Computed values: longitudinal speed of sound and Poisson's ratio of crystals of space group R3m

LAMMPS was used with Stillinger-Weber to calculate the longitudinal speed of sound and Poisson's ratio of 8 crystals of space group R3m. The table gives the results.

| crystal | longitudinal speed of sound (km/s) | Poisson's ratio |
|---|---|---|
| ZnCdTe2 | 3.6 | 0.32 |
| Zn5Te2SeS2 | 5.3 | 0.33 |
| Zn4CdSeS4 | 5.3 | 0.32 |
| ZnTe | 3.7 | 0.33 |
| ZnHg4S5 | 4.0 | 0.35 |
| Hg5Te2Se2S | 2.9 | 0.35 |
| Cd2SeS | 4.4 | 0.24 |
| ZnS | 5.2 | 0.37 |

The Poisson's ratio and the longitudinal speed of sound are not clearly related here.